Listed are 10 crystals of two elements and their volume per atom and band gap. The calculations used rVV10 and were carried out in the unnamed plane-wave code. The mean atomic mass is not a calculated result. It follows from the chemical formula.

\begin{tabular}{lrrrr}
\hline
crystal & structure & mean atomic mass (u) & volume per atom (Å³) & band gap (eV) \\
\hline
WSe2 & R3m & 114 & 21.382 & 0.9 \\
Ge2Te & P2\_1/m & 91 & 29.214 & 0.0 \\
GeS2 & Ibam & 46 & 25.896 & 1.4 \\
CrTe2 & CdI2 type & 102 & 26.655 & 0.0 \\
Bi8S9 & R-3m & 115 & 27.878 & 0.0 \\
MgS & Cmcm & 28 & 20.410 & 2.7 \\
TiN & rock salt & 31 & 9.765 & 0.0 \\
AgF2 & Pbca & 49 & 14.234 & 0.0 \\
Ge2Pb3 & R-3m & 153 & 28.349 & 0.0 \\
SnS & rock salt & 75 & 25.552 & 0.0 \\
\hline
\end{tabular}

At one end of the volume per atom column stands Ge2Te with 29.214 Å³. At the other end stands TiN with 9.765 Å³. In most pairs of crystals, the one with the larger volume per atom also has the higher mean atomic mass. Compare Ge2Te with WSe2. With 29.214 Å³ against 21.382 Å³, Ge2Te has the larger volume per atom. Its mean atomic mass, however, is lower, at 91 u against 114 u.